# Results for crystals that contain sulfur: minimum direct gaps

Using GPAW at the HSE06@PBE level, we calculated the minimum direct gaps of 11 crystals that contain sulfur. The values are listed below. Each crystal structure was first relaxed with PBEsol, and the calculations were then performed on the relaxed structures. The mean atomic mass is not a result of the calculations. It follows directly from the chemical formula.

```
crystal         structure  minimum direct gap (eV)  mean atomic mass (u)
CsKS         half-Heusler                    3.580                  68.0
Mg6SO5               P2/m                    3.208                  21.5
ZnGa2S4             P-42m                    3.208                  47.6
K2PdS2               Immm                    2.851                  49.7
Na3AsS4             I-43m                    2.522                  34.0
Ba2InSbS5          Cmc2_1                    2.493                  74.6
Mg3Pb3SeS5           P3m1                    1.562                  77.8
LiSbS2               R-3m                    1.455                  48.2
Bi2Sb2Te3S3            Cm                    0.951                 114.0
In6S7              P2_1/m                    0.584                  70.3
Pb3Te2S            I4/mmm                    0.448                 151.5
```

The largest minimum direct gap here is that of CsKS, 3.580 eV, and the smallest is found for Pb3Te2S, 0.448 eV. As the minimum direct gap becomes larger, the mean atomic mass mostly becomes lower, with some exceptions. Compare CsKS with Na3AsS4: CsKS has the larger minimum direct gap (3.580 eV against 2.522 eV) but the higher mean atomic mass (68.0 u against 34.0 u). Another pair that breaks the pattern is Ba2InSbS5 and LiSbS2. Although Ba2InSbS5 has the larger minimum direct gap, at 2.493 eV compared with 1.455 eV, its mean atomic mass of 74.6 u is higher than that of LiSbS2, which is 48.2 u.